We calculated the density of states near the Fermi level and Fermi velocity of 8 crystals of two elements with WC, using FLEUR MaX-R8.1, and collect the results here. We took the structures as relaxed with PBEsol and did not relax them again.

| crystal | DOS within 0.2 eV of the Fermi level (states/eV per atom) | mean Fermi velocity (×10⁵ m/s) |
|---|---|---|
| AlAg (I4_1/amd) | 0.35 | 10.075 |
| SnC (rock salt) | 0.43 | 6.614 |
| CaTl3 (Cu3Au type) | 0.55 | 8.937 |
| LaZn2 (P6/mmm) | 0.83 | 4.035 |
| NbCu (R-3m) | 0.84 | 5.435 |
| Nb2W (Fmmm) | 0.87 | 5.858 |
| MnFe3 (P2/m) | 1.08 | 2.806 |
| TaNb (CsCl type) | 1.45 | 5.439 |

In general, crystals with a higher density of states near the Fermi level have a lower Fermi velocity, although the relation is only approximate. Compare Nb2W and LaZn2. The density of states near the Fermi level is higher for Nb2W (0.87 states/eV per atom against 0.83 states/eV per atom), but the Fermi velocity of Nb2W is higher (5.858 ×10⁵ m/s against 4.035 ×10⁵ m/s), contrary to the trend. Crystals that contain niobium, 3 in this table, average 1.05 states/eV per atom in density of states near the Fermi level, while the others average 0.65 states/eV per atom.